The table lists maximum gap near the Fermi level and change in volume per atom for 12 point defects in crystals that contain germanium. All values were calculated with r2SCAN in the unnamed plane-wave code.

| crystal | crystal structure | defect | max. gap near the Fermi level (eV) | change in volume (%) |
|---|---|---|---|---|
| Ge2SnTe2Se | Cm | P-doped, cell of 24 atoms | 0.2 | -4.21 |
| CdGeAs2 | I-42d | Al-doped, cell of 40 atoms | 0.2 | -0.09 |
| Al6Ge5 | R-3c | Ga-doped, cell of 66 atoms | 0.5 | -0.01 |
| ZnCu2GeS4 | Pmn2_1 | Ga-doped, cell of 32 atoms | 1.0 | 0.07 |
| SiGe | P-6m2 | 4.17% Al, +0.8% biaxial strain in the (0001) plane | 0.5 | 0.21 |
| GeS2 | Fdd2 | Se-doped, cell of 36 atoms | 2.7 | 0.72 |
| Ge3N4 | P6_3/m | 5.56% Ag | 1.3 | 1.79 |
| Al2SiGeO7 | Cm | 3.57% F | 2.4 | 2.12 |
| GeSnO4 | P2/c | H-doped, cell of 24 atoms | 2.6 | 2.24 |
| CaTiGeO5 | C2/c | Bi-doped, cell of 32 atoms | 1.3 | 2.36 |
| CaGe2O5 | Pbam | Sn-doped, cell of 32 atoms | 3.6 | 2.83 |
| Ga4GeO8 | C2/m | Pb-doped, cell of 26 atoms | 1.7 | 6.55 |

- Pb-doped Ga4GeO8 has the largest change in volume per atom in the table, 6.55 %. P-doped Ge2SnTe2Se has the smallest change in volume per atom, -4.21 %.
- Where the maximum gap near the Fermi level is larger, the change in volume per atom is mostly larger too.
- Se-doped GeS2 and Bi-doped CaTiGeO5 go against this. Se-doped GeS2 has the larger maximum gap near the Fermi level (2.7 eV against 1.3 eV) but the smaller change in volume per atom (0.72 % against 2.36 %).
- Split the table. The 5 crystals that contain oxygen average 3.22 % in change in volume per atom, the remaining ones -0.22 %.